### Results for point defects in crystals that contain oxygen: maximum gap near the Fermi level and distance to the site's neighbours

Calculations with PBEsol in VASP give the maximum gap near the Fermi level and distance to the site's neighbours for each of the 7 point defects in crystals that contain oxygen in the table.

| crystal | crystal structure | defect | max. gap near the Fermi level (eV) | mean distance to neighbours (Å) |
|---|---|---|---|---|
| Al3GaO6 | R3 | Ce-doped, cell of 40 atoms | 3.91 | 2.3173 |
| K3NaCr2O8 | P-3m1 | 4.17% Br | 2.63 | 2.2748 |
| LaY2AlO6 | R3 | 16.7% N | 2.71 | 2.2372 |
| SiGeN2O | Cm | P-doped, cell of 30 atoms | 1.84 | 2.2151 |
| LiTa2AgO6 | R3 | Sb-doped, cell of 40 atoms | 1.86 | 1.9978 |
| WO3 | ReO3 type | H-doped, cell of 32 atoms | 0.60 | 1.9280 |
| Li2H2SeO5 | P2_1 | 5% N | 2.41 | 1.7364 |

Of the crystals in the table, Ce-doped Al3GaO6 has the largest maximum gap near the Fermi level (3.91 eV) and H-doped WO3 has the smallest maximum gap near the Fermi level (0.60 eV). Crystals with a larger distance to the site's neighbours tend to have a larger maximum gap near the Fermi level as well, though not without exception. The trend does not hold for P-doped SiGeN2O and Li2H2SeO5 with 5% N. Although P-doped SiGeN2O has the larger distance to the site's neighbours, 2.2151 Å compared with 1.7364 Å, its maximum gap near the Fermi level of 1.84 eV is smaller than that of Li2H2SeO5 with 5% N, 2.41 eV.